Listed are 10 point defects in crystals that contain tungsten with their density of states near the Fermi level, defect formation energy and maximum shift of a host atom, as calculated by PBEsol in VASP.

| crystal | crystal structure | defect | DOS within 0.4 eV of the Fermi level (states/eV per atom) | defect formation energy (eV) | max. shift of a host atom (Å) |
|---|---|---|---|---|---|
| WN | WC type | B interstitial, cell of 37 atoms | 0.4 | 3.073 | 0.8 |
| Al12W | Im-3 | Al interstitial, cell of 27 atoms | 0.3 | 2.204 | 0.6 |
| TiIr2WO8 | Cmm2 | Ir vacancy (site 2 of 2), cell of 23 atoms | 0.4 | 0.539 | 0.3 |
| W3MoSi8 | Cmmm | O interstitial, cell of 25 atoms | 0.2 | 1.237 | 0.2 |
| W2MoSi6 | Fmmm | Si-on-W antisite, cell of 27 atoms | 0.2 | 4.488 | 0.2 |
| TaWN2 | Pmm2 | H interstitial, cell of 33 atoms | 0.4 | 1.709 | 0.1 |
| AgW3 | Cu3Au type | Ag vacancy, cell of 31 atoms | 0.6 | 4.271 | 0.0 |
| W4MoC5 | Cm | C vacancy (site 4 of 5), cell of 29 atoms | 0.3 | 2.751 | 0.0 |
| W3Mo5 | C2/m | W vacancy (next to 5 Mo and 3 W), cell of 31 atoms | 0.6 | 3.208 | 0.0 |
| TaW3 | Fm-3m | W-on-Ta antisite, cell of 32 atoms | 0.4 | 0.377 | 0.0 |

The defect formation energy is highest for the Si-on-W antisite in W2MoSi6, with 4.488 eV, and lowest for the W-on-Ta antisite in TaW3, with 0.377 eV. The defect formation energy and the density of states near the Fermi level do not appear to be related in any clear way here.